### Density of states near the Fermi level and work function for a set of films with (110) faces

This table contains density of states near the Fermi level and work function of 13 films with (110) faces. The values come from PBEsol calculations run in GPAW. The geometries were taken from a previous relaxation with r2SCAN.

| crystal | crystal structure | film | DOS within 0.2 eV of the Fermi level (states/eV per atom) | work function (eV) |
|---|---|---|---|---|
| RuO2(110) | rutile | 6.3 Å | 0.790 | 5.704 |
| VO2(110) | P4_2/mnm | 6.4 Å | 0.413 | 5.360 |
| Ta(110) | bcc | 9.3 Å | 1.312 | 4.876 |
| WSnTe4(110) | Imma | 5.6 Å | 0.500 | 4.723 |
| WAs(110) | I4_1md | 5.9 Å | 0.587 | 4.601 |
| Al2Pt(110) | antifluorite | 8.3 Å | 0.428 | 4.547 |
| TiNbGe4(110) | F222 | 6.5 Å | 0.517 | 4.425 |
| Ag8Au(110) | I4/mmm | 12.2 Å | 0.307 | 4.373 |
| TiTaSi4(110) | F222 | 6.2 Å | 0.633 | 4.236 |
| LiPd2Sn(110) | Heusler | 6.6 Å | 0.448 | 4.179 |
| TaC(110) | rock salt | 14.1 Å | 0.389 | 4.137 |
| Zr2Ta3C5(110) | – | 8 Å, Zr at the surface | 0.257 | 3.209 |
| ScH2(110) | fluorite | 6.7 Å | 0.282 | 2.264 |

The highest density of states near the Fermi level in the table belongs to Ta(110) (1.312 states/eV per atom), the lowest to Zr2Ta3C5(110) (0.257 states/eV per atom). Where the density of states near the Fermi level is higher, the work function is usually larger too. Compared with VO2(110), TiTaSi4(110) has a higher density of states near the Fermi level (0.633 states/eV per atom against 0.413 states/eV per atom) but a smaller work function (4.236 eV against 5.360 eV), contrary to the tendency.